## The distance to the site's neighbours and change in volume per atom of hafnium-doped crystals that contain selenium

None of the values in this table are measured. The distance to the site's neighbours and change in volume per atom of these 6 hafnium-doped crystals that contain selenium come from r2SCAN calculations carried out in VASP 6.6.1.

| crystal | crystal structure | defect | mean distance to neighbours (Å) | change in volume (%) |
|---|---|---|---|---|
| CaY2Se4 | spinel | Hf-doped, cell of 28 atoms | 2.712 | -1.9 |
| KCu4Se3 | P4/mmm | Hf-doped, cell of 32 atoms | 3.030 | -6.7 |
| SrAgBiSe3 | P2_1/m | Hf-doped, cell of 24 atoms | 2.735 | -2.6 |
| NbCu3Se4 | P-43m | Hf-doped, cell of 32 atoms | 2.513 | 0.7 |
| InCuSe2 | I-42d | Hf-doped, cell of 32 atoms | 2.544 | 0.5 |
| NaScSe2O6 | Pnma | Hf-doped, cell of 40 atoms | 2.081 | -0.7 |

If we sort the table by distance to the site's neighbours, Hf-doped KCu4Se3 comes out on top with 3.030 Å and Hf-doped NaScSe2O6 at the bottom with 2.081 Å. In most cases, going to a crystal with a larger distance to the site's neighbours brings a smaller change in volume per atom. The tendency does not hold everywhere. Take Hf-doped NbCu3Se4 and Hf-doped NaScSe2O6: Hf-doped NbCu3Se4 has the larger distance to the site's neighbours, 2.513 Å against 2.081 Å, but its change in volume per atom of 0.7 % is larger than the -0.7 % of Hf-doped NaScSe2O6.